### Results for crystals that contain zinc (band gaps)

What follows are calculated band gaps for 15 crystals that contain zinc. I did the calculations in GPAW at the HSE06@PBE level. The crystal structures I started from were relaxed with PBEsol. Keep in mind that the mean atomic mass is not a computed result. It is fixed by the composition. Keep in mind that a calculation like this does not show whether each crystal can be made, and a few exist only on paper.

| crystal | structure | band gap (eV) | mean atomic mass (u) |
|---|---|---|---|
| Mg2ZnHgSe4 | Cm | 1.9 | 79 |
| ZnCd3SeS3 | Ima2 | 1.9 | 72 |
| Zn4Te3Se | Pmm2 | 2.0 | 90 |
| Mg2ZnCdO4 | P4mm | 2.1 | 36 |
| Zn5Te4Se | I-4 | 2.2 | 92 |
| MgZn2CdO4 | Amm2 | 2.3 | 41 |
| MgZn4CdO6 | Cm | 2.5 | 41 |
| ZnSn2O5 | Cmcm | 2.7 | 48 |
| ZnGa6SiN8 | P-42m | 3.1 | 39 |
| LiZn3SbO6 | R-3c | 3.2 | 38 |
| MgZnO2 | P4mm | 3.8 | 30 |
| Mg3ZnO4 | Cm | 3.9 | 25 |
| Zn2SiO4 | I-42d | 4.7 | 32 |
| Hf4Zn3SnO12 | Im-3 | 4.8 | 61 |
| ZnSiO3 | R3c | 5.7 | 28 |

- There is a loose tendency for crystals with a higher mean atomic mass to have a smaller band gap.
- One case that goes against this is Hf4Zn3SnO12 and Mg2ZnCdO4: Hf4Zn3SnO12 has the higher mean atomic mass of the two (61 u against 36 u), yet its band gap of 4.8 eV is larger than the 2.1 eV of Mg2ZnCdO4.
- If I take only the 3 crystals that contain silicon, the band gap averages 4.5 eV. The others average 2.8 eV.